The table below collects the volume per atom, birefringence and minimum optical phonon frequency for 19 crystals of space group I4/mmm. Every value comes from a PBEsol calculation carried out in VASP 6.6.1.

| crystal | volume per atom (Å³) | birefringence, extraordinary less ordinary index | min. optical phonon at Γ (cm⁻¹) |
|---|---|---|---|
| Mg2ZnO3 | 9.482 | -0.028 | 159.7 |
| Ca2SiO4 | 10.558 | 0.009 | 194.8 |
| MgC2 | 11.966 | 0.377 | 170.1 |
| Sr2TiO4 | 13.436 | -0.069 | 114.1 |
| SrO2 | 13.721 | 0.073 | 40.8 |
| K2ZnH4 | 13.988 | -0.185 | 82.5 |
| K2SrTa2O7 | 14.306 | -0.142 | 67.6 |
| Li2GeN2 | 14.341 | 0.479 | 167.1 |
| Sr2HfO4 | 14.985 | 0.026 | 45.9 |
| CaC2 | 15.473 | 0.282 | 233.6 |
| Hf2N2O | 17.009 | -0.437 | 170.7 |
| K2CaF4 | 18.324 | 0.008 | -50.8 |
| SrC2 | 18.518 | 0.200 | 194.7 |
| K2CaH4 | 19.063 | -0.020 | 72.7 |
| K2HgF4 | 19.533 | -0.074 | -66.0 |
| Ag3BrCl2 | 21.114 | 0.006 | 25.4 |
| BaC2 | 22.237 | 0.143 | 152.4 |
| Rb2Li2Br2O | 23.531 | 0.071 | -173.3 |
| CsBrF | 29.904 | 0.437 | 35.4 |

In this table, the minimum optical phonon frequency and the birefringence show no clear relation to each other. Averaged over the 4 crystals that contain carbon, the birefringence is 0.251. For the remaining crystals the mean is 0.010. A close match in minimum optical phonon frequency does not imply a close match in birefringence, as the comparison of MgC2 and Hf2N2O shows: their minimum optical phonon frequencies are 170.1 cm⁻¹ and 170.7 cm⁻¹, their birefringences 0.377 and -0.437. Some frequencies in the phonon tables are listed as negative numbers. These represent imaginary frequencies, which indicate that the structure is not stable in this form.